## Values of volumes per atom for a set of crystals with the cubic Laves structure

Listed below are 14 crystals with the cubic Laves structure together with their volumes per atom, as calculated with PBE in VASP. Unlike the other columns, the mean atomic mass needs no calculation. The formula gives it.

| crystal | mean atomic mass (u) | volume per atom (Å³) |
|---|---|---|
| Os2W | 188.1 | 15.56 |
| PdPt2 | 165.5 | 16.77 |
| Hf2Ru | 152.7 | 19.41 |
| HgSb2 | 148.0 | 29.61 |
| Pd2Os | 134.4 | 15.32 |
| IrRu2 | 131.5 | 14.76 |
| Zr2Ta | 121.1 | 21.26 |
| CdAg2 | 109.4 | 20.22 |
| CsRb2 | 101.3 | 100.88 |
| BaV2 | 79.7 | 21.34 |
| K2Sm | 76.2 | 48.55 |
| Sc2I | 72.3 | 28.72 |
| TiSi2 | 34.7 | 13.82 |
| MgH2 | 8.8 | 8.74 |

Which crystal has the largest volume per atom? It is CsRb2, at 100.88 Å³. The smallest belongs to MgH2, at 8.74 Å³. In this table, knowing the mean atomic mass of a crystal tells you little about its volume per atom. The two are not clearly linked.